Calculated with PBE in the unnamed code, the maximum shift of a host atom and maximum gap near the Fermi level of 14 point defects in crystals that contain arsenic are summarized in the following table.

```
crystal     crystal structure                                                                                defect  max. shift of a host atom (Å)  max. gap near the Fermi level (eV)
GaInAsP                    Cm                                  As vacancy (next to 3 Ga and 1 In), cell of 35 atoms                           0.81                                0.36
Ga4As3P                   R3m  Ga vacancy (site 2 of 4), −0.5% biaxial strain in the (0001) plane, cell of 31 atoms                           0.27                                0.36
K4ZnAs2                  R-3m                                                   As-on-Zn antisite, cell of 28 atoms                           0.33                                0.46
Al2SbAs                 P-4m2                                                     Li interstitial, cell of 33 atoms                           0.12                                0.66
CuAsH2O4               Pna2_1                                             H vacancy (site 1 of 2), cell of 31 atoms                           0.36                                0.51
Ga2AsP                     Cm                                            As vacancy (site 1 of 2), cell of 31 atoms                           0.57                                0.75
AlGa2As3                I-4m2                                                   Al-on-Ga antisite, cell of 54 atoms                           0.01                                0.69
Al2In2As3P               Fmm2                                                           P vacancy, cell of 39 atoms                           0.52                                0.97
Hg3AsSe3SI             P6_3mc                                                     Hg interstitial, cell of 37 atoms                           0.62                                0.70
In4As3P                  Cmm2                                                           P vacancy, cell of 31 atoms                           0.53                                0.53
Al3As2P                  P3m1                                                           P vacancy, cell of 53 atoms                           0.46                                0.64
AlGa5As6                   R3                                            As vacancy (site 4 of 4), cell of 47 atoms                           0.44                                0.69
As2Se3                      –                              Se-on-As antisite (6-fold site), sheet, cell of 30 atoms                           0.09                                0.43
BAs               zinc blende                                                     Li interstitial, cell of 55 atoms                           0.05                                1.19
```

The maximum shift of a host atom hardly distinguishes the P vacancy in Al2In2As3P (0.52 Å) from the P vacancy in In4As3P (0.53 Å), but the maximum gap near the Fermi level does, at 0.97 eV and 0.53 eV. No clear relation between maximum shift of a host atom and maximum gap near the Fermi level is apparent in this table.